## Shear modulus and volume per atom for crystals with the zinc-blende structure

The table below lists the shear modulus and volume per atom of 6 crystals with the zinc-blende structure, calculated at the RPBE+D3 level with GPAW.

```
crystal,shear modulus (GPa),volume per atom (Å³)
GaN,93,12.10
GaP,49,21.06
AlAs,40,23.23
GaAs,41,23.63
GaSb,30,29.56
AlSb,30,29.64
```

The volume per atom ranges from 12.10 Å³ for GaN to 29.64 Å³ for AlSb. There is a general tendency for the volume per atom to be smaller where the shear modulus is higher. GaAs and AlAs are an exception: the shear modulus of GaAs is higher (41 GPa against 40 GPa), but its volume per atom of 23.63 Å³ is larger than that of AlAs (23.23 Å³). The series GaN 12.10 Å³, GaP 21.06 Å³, GaAs 23.63 Å³, GaSb 29.56 Å³ moves one element down its group, and the volume per atom rises throughout.